### Gap between filled and empty levels and change in volume per atom of indium-doped crystals

Below, the table shows the gap between filled and empty levels and change in volume per atom of 9 indium-doped crystals, as we calculate them with HSE06 in the unnamed plane-wave code.

| crystal | crystal structure | defect | gap between filled and empty levels (eV) | change in volume (%) |
|---|---|---|---|---|
| AlBiO3 | R3c | In-doped, cell of 40 atoms | 4.1 | 4.6 |
| BiFeO3 | R3c | In-doped, cell of 40 atoms | 3.5 | 2.3 |
| AlAg2BS4 | I-4 | In-doped, cell of 40 atoms | 3.0 | 4.1 |
| BP | zinc blende | In-doped, cell of 54 atoms | 1.6 | 3.7 |
| GaCd2AgTe4 | I-42m | In-doped, cell of 32 atoms | 1.3 | 1.3 |
| LiNbO3 | R3c | In-doped, cell of 40 atoms | 1.2 | 1.9 |
| MgSe | rock salt | In-doped, cell of 54 atoms | 0.0 | 1.0 |
| Cu2ZnSnSe4 | I-42m | In-doped, cell of 40 atoms | 0.0 | 3.2 |
| CdP2 | Pna2_1 | In-doped, cell of 24 atoms | 0.0 | 0.8 |

The gap between filled and empty levels and the change in volume per atom mostly rise together: a larger gap between filled and empty levels usually comes with a larger change in volume per atom. The trend breaks for In-doped GaCd2AgTe4 and In-doped Cu2ZnSnSe4. Although the gap between filled and empty levels of In-doped GaCd2AgTe4 is larger (1.3 eV, compared with 0.0 eV for In-doped Cu2ZnSnSe4), the change in volume per atom of In-doped GaCd2AgTe4 is smaller (1.3 %, compared with 3.2 %).

We find a further exception in In-doped BiFeO3 and In-doped BP. Although In-doped BiFeO3 has the larger gap between filled and empty levels (3.5 eV for In-doped BiFeO3, 1.6 eV for In-doped BP), its change in volume per atom of 2.3 % is smaller than the 3.7 % of In-doped BP. The change in volume per atom ranges from 0.8 % for In-doped CdP2 up to 4.6 % for In-doped AlBiO3.